# Crystals of space group P-6m2: volume per atom, formation energy and density

The table below lists the volume per atom, formation energy and density of 14 crystals of space group P-6m2, all of which were calculated with PBE in VASP 6.6.1. It is known that PBE tends to overestimate volumes slightly, so the resulting densities are somewhat too low.

| crystal | volume per atom (Å³) | formation energy (eV/atom) | density (g/cm³) |
|---|---|---|---|
| Rb6AsP | 43.587 | −0.21 | 2.95 |
| Cs6AsP | 49.667 | −0.20 | 3.78 |
| Li2Y2MgSn | 24.435 | −0.27 | 3.79 |
| La4P2Se3 | 31.632 | −1.46 | 4.98 |
| MgSnN2 | 13.304 | −0.19 | 5.34 |
| Ti4PdSi | 15.860 | −0.47 | 5.69 |
| Zr4AlCdC2 | 17.975 | −0.65 | 6.10 |
| Nb4VN5 | 10.675 | −1.06 | 7.66 |
| CoCuSn2 | 18.175 | −0.01 | 8.22 |
| AlNi3Bi | 15.601 | 0.00 | 8.77 |
| VWC2 | 11.488 | −0.18 | 9.35 |
| Cu6PtRh | 12.808 | −0.03 | 11.01 |
| PdPtSnBi | 22.131 | −0.39 | 11.80 |
| TaReB4 | 9.424 | −0.36 | 12.05 |

The two ends of the range of density are TaReB4, with the highest density of 12.05 g/cm³, and Rb6AsP, with the lowest density of 2.95 g/cm³. In most cases, the crystals with a larger volume per atom are the ones whose density is lower, so the two properties tend to change in opposite directions. An example that breaks the trend is PdPtSnBi, whose volume per atom of 22.131 Å³ is larger than the 13.304 Å³ of MgSnN2, but whose density of 11.80 g/cm³ is higher than the 5.34 g/cm³ of MgSnN2. Although PdPtSnBi has the larger volume per atom, it is the denser of the two. This is because its atoms are heavier on average, at 157.3 u compared with 42.8 u for MgSnN2, and density is the mean atomic mass divided by the volume per atom. The mean density of the other crystals is 8.16 g/cm³, while the 3 that contain phosphorus reach a mean of 3.90 g/cm³.